## Comparison of effective electron mass and band gap across crystals of space group Imm2

The table below lists the effective electron mass and band gap of 6 crystals of space group Imm2, as calculated with TASK in GPAW. Before the values were computed, the structures were relaxed with r2SCAN. The column of mean atomic masses was derived from the formulas, not from the calculations.

```
crystal     electron mass (mₑ)  mean atomic mass (u)  band gap (eV)
SrCaHf2O6                  0.7                    58           5.58
SrCaSn2O6                  0.4                    46           3.57
HfSi2PbO8                  0.3                    47           2.49
ZnCd4Se2S3                 0.2                    77           2.18
AlIn2As2P                  0.1                    73           1.77
CdHg2Se2S                  0.1                   117           0.65
```

For the 3 crystals that contain oxygen, the effective electron mass averages 0.5 mₑ. The remaining crystals average 0.1 mₑ. If the crystals are compared pairwise, the one with the larger effective electron mass mostly also has the larger band gap.